# Ionisation energy, minimum direct gap and surface energy of films that contain fluorine

Calculated values of ionisation energy, minimum direct gap and surface energy are given for 10 films that contain fluorine. The calculations used PBE in ABINIT.

```
crystal          crystal structure    film  ionisation energy (eV)  minimum direct gap (eV)  surface energy (J/m²)
BaSnF6(11-20)                  R-3  11.4 Å                     9.2                     5.02                   0.17
MgZnF4(100)                P-42_1m   4.7 Å                     8.9                     4.73                   0.51
CaMgF4(010)                   Cmmm   7.1 Å                     8.5                     6.03                   0.44
PbF2(111)                 fluorite   6.9 Å                     6.6                     4.62                   0.18
LiAgF2(100)                 Pmn2_1   6.3 Å                     6.3                     1.94                   0.27
KF(001)                  rock salt  16.3 Å                     6.0                     5.18                   0.18
RbF(001)                 rock salt  11.5 Å                     5.7                     4.82                   0.14
KCaCO3F(11-20)               P-6m2   5.2 Å                     5.6                     3.86                   0.41
Cs2CdF4(001)                I4/mmm   7.4 Å                     5.5                     4.62                   0.11
BaCeO2F2(11-20)                R3m   4.1 Å                     5.2                     2.15                   0.38
```

The ionisation energy does not follow the surface energy in any clear way here. MgZnF4(100) has the highest surface energy (0.51 J/m²), while Cs2CdF4(001) has the lowest surface energy (0.11 J/m²).